## Table of change in volume per atom and distance to the site's neighbours for beryllium-doped crystals

UPET calculations with PET-OMat-S gave the change in volume per atom and distance to the site's neighbours of the 7 beryllium-doped crystals in the table.

| crystal | crystal structure | defect | change in volume (%) | mean distance to neighbours (Å) |
|---|---|---|---|---|
| ZnTe | zinc blende | Be-doped, cell of 32 atoms | -1.57 | 2.496 |
| AlGaIn2As4 | I-4 | Be-doped, cell of 32 atoms | -1.92 | 2.308 |
| AlGa2As3 | P3m1 | Be-doped, cell of 36 atoms | -1.67 | 2.307 |
| LiTaO3 | R3c | Be-doped, cell of 40 atoms | -2.33 | 2.210 |
| BiFeO3 | R3c | Be-doped, cell of 40 atoms | -0.51 | 2.185 |
| SiC | P6_3mc | Be-doped, cell of 48 atoms | -0.16 | 1.919 |
| SiO2 | P4_2/mnm | Be-doped, cell of 48 atoms | 0.15 | 1.835 |

Crystals with a larger change in volume per atom tend to have a smaller distance to the site's neighbours. The tendency fails for Be-doped ZnTe compared with Be-doped LiTaO3. Its change in volume per atom is larger (-1.57 % against -2.33 %), but its distance to the site's neighbours is larger (2.496 Å against 2.210 Å). The largest distance to the site's neighbours belongs to Be-doped ZnTe, at 2.496 Å, and the smallest distance to the site's neighbours to Be-doped SiO2, at 1.835 Å.